# Calculated formation energy, volume per atom and density of crystals of space group Cm that contain gold

For 7 crystals of space group Cm that contain gold, the table gives the formation energy, volume per atom and density. These are calculated values, obtained with PBE in the unnamed code.

```
crystal     formation energy (eV/atom)  volume per atom (Å³)  density (g/cm³)
KBaAl2Au2                        -0.35                26.892            6.425
Sc2Nb2AgAu                       -0.11                19.297            8.326
LuZrAu3Pt                        -0.86                19.290           15.096
Sc2Ta2AgAu                       -0.09                19.279           10.861
LuZrAu2Pt2                       -0.92                18.948           15.341
LuZrAuPt3                        -0.94                18.660           15.550
NiAgAuPd                          0.06                15.507           12.581
```

The volume per atom spans a range from 15.507 Å³ for NiAgAuPd up to 26.892 Å³ for KBaAl2Au2, which mark the smallest and largest values in the set. Crystals with a higher density tend to have a smaller volume per atom, though the trend has exceptions. LuZrAu2Pt2 runs against this trend. Its density is higher than that of NiAgAuPd (15.341 g/cm³ against 12.581 g/cm³), yet its volume per atom is larger (18.948 Å³ against 15.507 Å³). Although the atoms of LuZrAu2Pt2 take up more room than those of NiAgAuPd, they are heavier on average (175.05 u against 117.49 u). As density is mean atomic mass divided by volume per atom, this makes LuZrAu2Pt2 the denser one. Averaged over the 3 crystals that contain silver, the volume per atom is 18.028 Å³, compared with 20.947 Å³ for the rest.